## Table of point defects in crystals that contain magnesium with outward shift of the neighbours, maximum shift of a host atom and gap between filled and empty levels

The table lists outward shift of the neighbours, maximum shift of a host atom and gap between filled and empty levels for 10 point defects in crystals that contain magnesium. We compute all values with r2SCAN in VASP.

```json
[
  {"crystal": "Mg2Cd3Te5", "crystal structure": "R3m", "defect": "Te vacancy (site 3 of 5), cell of 29 atoms", "mean outward shift of neighbours (Å)": -0.27, "max. shift of a host atom (Å)": 0.53, "gap between filled and empty levels (eV)": 1.25},
  {"crystal": "MgZnO2", "crystal structure": "R3m", "defect": "O vacancy (next to 3 Mg and 1 Zn), cell of 27 atoms", "mean outward shift of neighbours (Å)": -0.06, "max. shift of a host atom (Å)": 0.29, "gap between filled and empty levels (eV)": 2.37},
  {"crystal": "Mg5ZnS6", "crystal structure": "C2/m", "defect": "Mg-on-S antisite (next to 6 Mg), cell of 24 atoms", "mean outward shift of neighbours (Å)": 0.20, "max. shift of a host atom (Å)": 0.24, "gap between filled and empty levels (eV)": 0.00},
  {"crystal": "MgZnCd3Te5", "crystal structure": "R3m", "defect": "Zn-on-Cd antisite (site 1 of 3), cell of 30 atoms", "mean outward shift of neighbours (Å)": -0.15, "max. shift of a host atom (Å)": 0.18, "gap between filled and empty levels (eV)": 1.38},
  {"crystal": "CaMg2As2", "crystal structure": "P-3m1", "defect": "As vacancy, cell of 29 atoms", "mean outward shift of neighbours (Å)": -0.02, "max. shift of a host atom (Å)": 0.16, "gap between filled and empty levels (eV)": 0.00},
  {"crystal": "Mg2TiSiO6", "crystal structure": "R3", "defect": "Mg vacancy (site 2 of 2), cell of 39 atoms", "mean outward shift of neighbours (Å)": 0.10, "max. shift of a host atom (Å)": 0.15, "gap between filled and empty levels (eV)": 0.00},
  {"crystal": "MgZn2O3", "crystal structure": "P-3m1", "defect": "Mg vacancy, cell of 23 atoms", "mean outward shift of neighbours (Å)": 0.15, "max. shift of a host atom (Å)": 0.15, "gap between filled and empty levels (eV)": 0.00},
  {"crystal": "Mg2ZnO3", "crystal structure": "P-3m1", "defect": "Zn vacancy, cell of 23 atoms", "mean outward shift of neighbours (Å)": 0.08, "max. shift of a host atom (Å)": 0.10, "gap between filled and empty levels (eV)": 0.00},
  {"crystal": "MgCdSeS", "crystal structure": "P3m1", "defect": "Mg-on-Cd antisite, cell of 36 atoms", "mean outward shift of neighbours (Å)": -0.08, "max. shift of a host atom (Å)": 0.09, "gap between filled and empty levels (eV)": 2.09},
  {"crystal": "Mg4ZnCdO6", "crystal structure": "P2/m", "defect": "O vacancy (site 3 of 4), cell of 23 atoms", "mean outward shift of neighbours (Å)": 0.02, "max. shift of a host atom (Å)": 0.03, "gap between filled and empty levels (eV)": 0.73}
]
```

We see a general tendency for a larger outward shift of the neighbours to go with a smaller gap between filled and empty levels. Not every pair follows the pattern. For the O vacancy in MgZnO2 and the Te vacancy in Mg2Cd3Te5, the outward shifts of the neighbours are −0.06 Å and −0.27 Å, so the O vacancy in MgZnO2 has the larger outward shift of the neighbours, yet the gaps between filled and empty levels are 2.37 eV and 1.25 eV, and the gap between filled and empty levels of the O vacancy in MgZnO2 is the larger one. Among these crystals, 4 contain cadmium. Their gap between filled and empty levels averages 1.36 eV, while the rest average 0.40 eV.